Ran 12 crystals that contain copper in LAMMPS 22 Jul 2025 with EAM. The table lists the resulting elastic constant C11, density and Debye temperature.

\begin{tabular}{lrrr}
\hline
crystal & C11 (GPa) & density (g/cm³) & elastic Debye temperature (K) \\
\hline
CuPd3 (I4/mmm) & 213 & 11.26 & 291.0 \\
Cu6Au (R-3m) & 158 & 10.69 & 221.9 \\
Cu4Ag5 (I4/mmm) & 179 & 9.64 & 258.9 \\
CoCu2Ag (P4/mmm) & 172 & 9.11 & 288.3 \\
NiCu3 (Cu3Au type) & 177 & 8.92 & 384.5 \\
Co3NiCu (R3m) & 281 & 8.85 & 407.5 \\
Co2NiCu (P-6m2) & 263 & 8.85 & 405.8 \\
Co5Ni2Cu (P3m1) & 268 & 8.83 & 413.0 \\
FeNi2Cu (R3m) & 264 & 8.67 & 390.8 \\
Ti3Cu7Mo3 (R3m) & 242 & 7.95 & 369.4 \\
AlCo2Cu (P3m1) & 134 & 7.00 & 329.5 \\
Ti2Al2Cu (R3m) & 139 & 4.32 & 336.4 \\
\hline
\end{tabular}

Co5Ni2Cu has the highest Debye temperature in the table, 413.0 K. Cu6Au has the lowest, 221.9 K. Crystals with a higher elastic constant C11 mostly have a higher Debye temperature too. Not without exceptions. Cu4Ag5 is an exception with respect to Ti2Al2Cu. Its elastic constant C11 is higher (179 GPa against 139 GPa), but its Debye temperature is lower (258.9 K against 336.4 K). Similar elastic constant C11, different Debye temperature: Cu4Ag5 (179 GPa, 258.9 K) and NiCu3 (177 GPa, 384.5 K).